**Longitudinal speed of sound and shear modulus for a set of crystals that contain caesium**

The table lists the longitudinal speed of sound and shear modulus of 8 crystals that contain caesium, calculated with LDA in VASP 6.6.1.

| crystal | structure | longitudinal speed of sound (km/s) | shear modulus (GPa) |
|---|---|---|---|
| Cs2Te | antifluorite | 2.15 | 4.0 |
| Cs2SnPbI6 | Pmc2_1 | 2.31 | 8.3 |
| Cs2TeCl6 | Fm-3m | 2.87 | 9.7 |
| CsPbBr2Cl | P4/mmm | 2.88 | 9.8 |
| CsBa2PI2 | P-6m2 | 2.98 | 12.2 |
| CsKCdSe2 | P-4m2 | 3.08 | 9.2 |
| CsBa2PBr2 | P-6m2 | 3.16 | 12.9 |
| CsK2Cl3 | C2/m | 3.73 | 14.0 |

In most pairs of crystals, the one with the higher longitudinal speed of sound also has the higher shear modulus. CsKCdSe2 goes against this: its longitudinal speed of sound is higher than that of CsPbBr2Cl (3.08 km/s against 2.88 km/s), yet its shear modulus is lower (9.2 GPa against 9.8 GPa). Of all entries, CsK2Cl3 has the highest shear modulus, at 14.0 GPa, while Cs2Te has the lowest, at 4.0 GPa. These calculations do not show whether all of these crystals can be made. Some exist only on paper.